# Films that contain tellurium compared by work function, surface energy and maximum atomic spin moment

The table lists work function, surface energy and maximum atomic spin moment for 7 films that contain tellurium. All values were calculated with PBEsol in Quantum ESPRESSO.

| crystal | crystal structure | film | work function (eV) | surface energy (J/m²) | max. spin moment of an atom (μB) |
|---|---|---|---|---|---|
| MnTe2(001) | Pa-3 | 12.6 Å | 4.498 | 0.53 | 3.2 |
| CrFeTe2(10-10) | P-3m1 | 3.5 Å | 4.505 | 0.72 | 3.3 |
| Cr3Te2Se(11-20) | P-6m2 | 3.8 Å | 4.248 | 0.32 | 3.5 |
| MnNiTe2(10-10) | P-3m1 | 10.4 Å | 4.651 | 0.55 | 3.6 |
| MnPdTe2(10-10) | P-3m1 | 10.7 Å | 4.821 | 0.55 | 3.8 |
| MnCdTe2(11-20) | P-3m1 | 8.3 Å | 4.956 | 0.24 | 4.3 |
| MnTe(11-20) | wurtzite | 6.6 Å | 4.662 | 0.37 | 4.3 |

Work function and maximum atomic spin moment tend to move together. Where the work function is larger, the maximum atomic spin moment is mostly larger. One exception is MnTe2(001) compared with Cr3Te2Se(11-20). The work function of MnTe2(001) is larger (4.498 eV against 4.248 eV). Its maximum atomic spin moment, 3.2 μB, is still smaller than the 3.5 μB of Cr3Te2Se(11-20).